Calculated work function, density of states near the Fermi level and mean nearest-neighbour distance are given for 16 films with (110) faces. The calculations used PBEsol and were run in VASP.

| crystal | crystal structure | film | work function (eV) | DOS within 0.2 eV of the Fermi level (states/eV per atom) | mean nearest-neighbour distance (Å) |
|---|---|---|---|---|---|
| Fe2Co5Ni2Si(110) | P4/mmm | 3.5 Å | 4.823 | 1.2 | 2.2882 |
| In2Ge(110) | antifluorite | 11.9 Å | 4.145 | 0.6 | 2.8800 |
| LuAlNiRe(110) | F-43m | 4.4 Å | 3.135 | 0.9 | 2.5334 |
| AgAu2Sn3(110) | – | 15 Å, Ag at the surface | 4.186 | 0.5 | 2.9365 |
| AuPt(110) | – | 8 Å, Au at the surface | 5.603 | 0.9 | 2.7586 |
| Ta3Al2In(110) | – | 12 Å, In at the surface | 4.108 | 0.5 | 2.8029 |
| TaNbMo2(110) | Heusler | 4.5 Å | 4.535 | 1.4 | 2.6314 |
| FeCo2Pt3(110) | P4/mmm | 7.5 Å | 5.142 | 1.3 | 2.5464 |
| HfOs(110) | CsCl type | 11.4 Å | 4.612 | 0.6 | 2.7336 |
| Al2Cu(110) | – | 12 Å, Al at the surface | 4.520 | 0.3 | 2.4791 |
| GdYN2(110) | P4/mmm | 9.8 Å | 2.900 | 0.0 | 2.3352 |
| Ga2RhRu(110) | Heusler | 8.5 Å | 4.839 | 0.6 | 2.5469 |
| AlFeNi2(110) | – | 8 Å, Fe at the surface | 4.784 | 0.9 | 2.4194 |
| FeNi(110) | P4/mmm | 5.3 Å | 4.762 | 1.0 | 2.4421 |
| Co2Ag(110) | I4/mmm | 7.5 Å | 4.642 | 0.8 | 2.3917 |
| CoNiSe4(110) | P2/m | 5.8 Å | 4.914 | 0.8 | 2.3330 |

Of the crystals listed, AgAu2Sn3(110) has the largest mean nearest-neighbour distance, at 2.9365 Å, and Fe2Co5Ni2Si(110) the smallest, at 2.2882 Å. No clear relation between the mean nearest-neighbour distance and the work function is apparent in this table. LuAlNiRe(110) (mean nearest-neighbour distance 2.5334 Å) and Ga2RhRu(110) (mean nearest-neighbour distance 2.5469 Å) are nearly matched in mean nearest-neighbour distance. Their work functions, 3.135 eV and 4.839 eV, are not.